Table: Poisson's ratio and density of crystals of space group R3m

You'll find 18 crystals of space group R3m listed below together with their Poisson's ratio and density, each calculated with PET-OMAD-S using UPET.

```
crystal	Poisson's ratio	density (g/cm³)
TaVWC2	0.30	12.96
HfTaVC2	0.24	11.78
CdGeN2	0.33	6.59
Sc4In3N7	0.25	6.29
Zn4CdTe5	0.31	5.75
CdSnSe2	0.36	5.68
Ti5V2C2N5	0.25	5.63
Ga2In2Sb3As	0.29	5.59
GaInSbAs	0.29	5.58
GeSnSeS	0.26	5.51
Ge7Sn3	0.28	5.46
In3BAs2P2	0.32	5.09
AlGaSbAs	0.27	4.75
Cs4SnTe3S	0.29	4.32
YAlN2	0.36	4.24
Al3In2As2P3	0.29	3.94
MgSe	0.39	3.28
GaAlP2	0.28	3.25
```

Of all the crystals here, TaVWC2 has the highest density (12.96 g/cm³) and GaAlP2 the lowest (3.25 g/cm³). As far as this table goes, knowing the density of a crystal tells you little about its Poisson's ratio. If you take the 3 crystals that contain vanadium, their mean density comes to 10.12 g/cm³, against 5.02 g/cm³ for the remainder. With a density of 3.28 g/cm³, MgSe is very close to GaAlP2 at 3.25 g/cm³. Their Poisson's ratio is another matter, at 0.39 and 0.28 respectively.